Band gap and electron affinity in a set of films that contain oxygen

We calculated the band gap and electron affinity of 10 films that contain oxygen with PW91 in GPAW, and the table collects the results. Each crystal structure had been relaxed with PBEsol beforehand.

```
crystal        crystal structure                     film  band gap (eV)  electron affinity (eV)
BeO(11-20)              wurtzite                   10.8 Å            6.0                    1.35
TeO2(001)                      –   9 Å, Te at the surface            2.4                    2.88
TiO2(001)                      –    9 Å, O at the surface            2.7                    4.00
ZrTiO4(100)                I-4m2                    9.7 Å            2.4                    4.02
SiO2(10-10)               P3_121                   10.0 Å            4.0                    4.07
ZnO(001)               rock salt                   19.2 Å            0.9                    4.26
MnWO4(001)                  P2/c                   10.0 Å            0.8                    4.44
Hf3Se2O4(101)                  –   9 Å, Se at the surface            1.4                    4.47
Ti4SeO7(100)                   –  12 Å, Se at the surface            1.0                    5.41
GeSnO4(010)                 Cmmm                    9.8 Å            0.9                    6.21
```

Of all entries, GeSnO4(010) has the largest electron affinity (6.21 eV) and BeO(11-20) has the smallest (1.35 eV). A larger electron affinity tends to go with a smaller band gap in this table. SiO2(10-10) and TeO2(001) go against this tendency: SiO2(10-10) has the larger electron affinity (4.07 eV against 2.88 eV), yet its band gap, 4.0 eV, is larger than that of TeO2(001), 2.4 eV. A second case of this kind involves Hf3Se2O4(101) and ZnO(001). Here Hf3Se2O4(101) has the larger electron affinity (4.47 eV versus 4.26 eV), and still the band gap of Hf3Se2O4(101), 1.4 eV, is larger than that of ZnO(001), 0.9 eV.